Crystals of space group Cm: mean nearest-neighbour distance and transverse speed of sound

This table lists the mean nearest-neighbour distance and transverse speed of sound of 9 crystals of space group Cm, which I calculated with MACE-MPA-0 in MACE 0.3.16. Unlike the other columns, the mean atomic mass needs no calculation beyond the formula.

```
crystal,mean atomic mass (u),mean nearest-neighbour distance (Å),transverse speed of sound (km/s)
ScZn2Al3O8,27,1.93,4.1
MgTi2ZnO6,28,1.87,3.5
B4SbAsP2,38,2.03,3.9
Li2TaNbO6,38,1.93,2.5
Al4B2As5P,45,2.25,3.0
Zn6TeSO4,51,2.10,2.4
Al4Ga2As5P,54,2.45,3.0
MgTiSe3,62,2.54,2.0
Si3Ge9Sn4,76,2.48,2.3
```

- Of all the crystals here, ScZn2Al3O8 has the highest transverse speed of sound (4.1 km/s) and MgTiSe3 the lowest transverse speed of sound (2.0 km/s).
- Most crystals with a higher transverse speed of sound come out with a lower mean atomic mass.
- Al4B2As5P has a higher transverse speed of sound than Li2TaNbO6 (3.0 km/s against 2.5 km/s), yet its mean atomic mass is higher (45 u against 38 u).